Please find below the maximum zone-centre phonon frequency without LO shift, lattice parameter a and lattice parameter b of 10 crystals of space group Immm that contain nitrogen, which I calculated with PBEsol in VASP 6.6.1.

| crystal | max. phonon at Γ, no LO shift (cm⁻¹) | a (Å) | b (Å) |
|---|---|---|---|
| Al2BN3 | 802.94 | 2.71 | 4.003 |
| ScAl2N3 | 667.24 | 2.95 | 4.291 |
| Al2InN3 | 665.72 | 3.00 | 4.329 |
| Sc2AlN3 | 624.08 | 3.06 | 4.419 |
| YGa2N3 | 593.98 | 3.12 | 4.662 |
| Y2Ga3N5 | 644.75 | 3.17 | 4.660 |
| ZrNb2CN2 | 673.93 | 3.18 | 4.504 |
| YSc2N3 | 548.96 | 3.25 | 4.629 |
| Hf2SN2 | 678.42 | 3.48 | 4.111 |
| Sn2SN2 | 715.04 | 3.50 | 4.173 |

Crystals with a larger lattice parameter b tend, on the whole, to have a lower maximum zone-centre phonon frequency without LO shift. This does not hold for ZrNb2CN2 and Al2InN3. The lattice parameter b of ZrNb2CN2 is larger, at 4.504 Å against 4.329 Å, but its maximum zone-centre phonon frequency without LO shift is higher, at 673.93 cm⁻¹ against 665.72 cm⁻¹. The mean maximum zone-centre phonon frequency without LO shift is 595.90 cm⁻¹ for the 3 crystals that contain yttrium, against 689.62 cm⁻¹ for the rest. Of the crystals in the table, Al2BN3 has the highest maximum zone-centre phonon frequency without LO shift, at 802.94 cm⁻¹, and YSc2N3 has the lowest maximum zone-centre phonon frequency without LO shift, at 548.96 cm⁻¹.